### Crystals that contain cadmium, with effective electron mass and band gap

For each of 6 crystals that contain cadmium, effective electron mass and band gap are given. These were obtained with LDA, run in GPAW 26.7.0. Prior to these calculations, all structures had been relaxed with PBEsol.

```
crystal             electron mass (mₑ)  band gap (eV)
Zn2CdHgTe4 (P-42m)               0.032          0.321
Zn4CdSe5 (R3m)                   0.071          0.669
Zn3CdTe4 (P3m1)                  0.069          0.756
CdTeO4 (Pmn2_1)                  0.242          1.050
Mg2ZnCdTe4 (Cm)                  0.120          1.274
Na6CdI8 (Fm-3m)                  0.389          2.431
```

At 2.431 eV, the band gap of Na6CdI8 is the largest in the table. The smallest is that of Zn2CdHgTe4, at 0.321 eV. Where the effective electron mass is larger, the band gap is usually larger as well. Against this trend, the band gap of Zn4CdSe5 (0.669 eV) is smaller than that of Zn3CdTe4 (0.756 eV), even though the effective electron mass of Zn4CdSe5 (0.071 mₑ) is larger than that of Zn3CdTe4 (0.069 mₑ).